### Computed values of effective electron mass and formation energy for crystals that contain zinc

The table below lists the effective electron mass and formation energy of 11 crystals that contain zinc. All values were calculated with optB88-vdW using SIESTA.

| crystal | electron mass (mₑ) | formation energy (eV/atom) |
|---|---|---|
| TiZn2GeO6 (R3) | 1.33 | -2.218 |
| BaSrZn2S2O2 (Amm2) | 0.24 | -2.110 |
| SrZnSO (Cmcm) | 0.25 | -2.104 |
| ZnGa4CdO8 (F-43m) | 0.20 | -1.918 |
| ZnGeSnO4 (Imma) | 0.99 | -1.525 |
| ZnBeS2 (P3m1) | 0.61 | -1.000 |
| Zn4CdSe2S3 (R3m) | 0.12 | -0.874 |
| Zn6Se5S (R3) | 0.10 | -0.738 |
| Zn6Se5S (Cm) | 0.10 | -0.710 |
| Zn2HgSe2S (I-4m2) | 0.06 | -0.659 |
| Zn2InPN4 (I-4) | 0.23 | -0.571 |

The formation energy ranges from -2.218 eV/atom for TiZn2GeO6 to -0.571 eV/atom for Zn2InPN4. A tendency is seen for the effective electron mass to decrease as the formation energy increases: crystals with a higher formation energy mostly show a smaller effective electron mass. Comparison of ZnGeSnO4 with BaSrZn2S2O2 shows a departure from this pattern. The formation energy of ZnGeSnO4 is higher (-1.525 eV/atom compared with -2.110 eV/atom), whereas its effective electron mass is larger (0.99 mₑ compared with 0.24 mₑ). Zn2InPN4 and Zn6Se5S (R3) constitute a further case in which the tendency is not obeyed. Despite the higher formation energy of Zn2InPN4 (-0.571 eV/atom, as against -0.738 eV/atom), the effective electron mass calculated for Zn2InPN4, 0.23 mₑ, is larger than the 0.10 mₑ of Zn6Se5S (R3). The mean formation energy is -1.975 eV/atom among the 5 crystals that contain oxygen and -0.759 eV/atom among the remaining ones. Some of these crystals exist only on paper, and calculations of this kind do not show which of them can be made.